For 6 crystals that contain magnesium, we worked out the refractive index at 589 nm, volume per atom and extinction coefficient at 589 nm. The method was PBEsol, and the program was GPAW. The table shows the values.

| crystal | refractive index at 589 nm | volume per atom (Å³) | extinction coefficient at 589 nm |
|---|---|---|---|
| Mg3ZnSe2S2 (Cmm2) | 2.513 | 23.37 | 0.0 |
| MgCuAgSiSe4 (I-4) | 3.255 | 23.07 | 0.6 |
| MgSn2SeS2 (I4/mmm) | 4.729 | 22.83 | 2.1 |
| Mg2HgAs2 (P3m1) | 4.679 | 21.50 | 2.1 |
| CaMg2AsN (P4/mmm) | 3.764 | 16.95 | 0.9 |
| MgSiO3 (Cmcm) | 1.867 | 8.25 | 0.0 |

For these crystals, the extinction coefficient at 589 nm does not follow the volume per atom in any clear way. Of all the crystals, Mg3ZnSe2S2 has the largest volume per atom (23.37 Å³). MgSiO3 has the smallest volume per atom (8.25 Å³).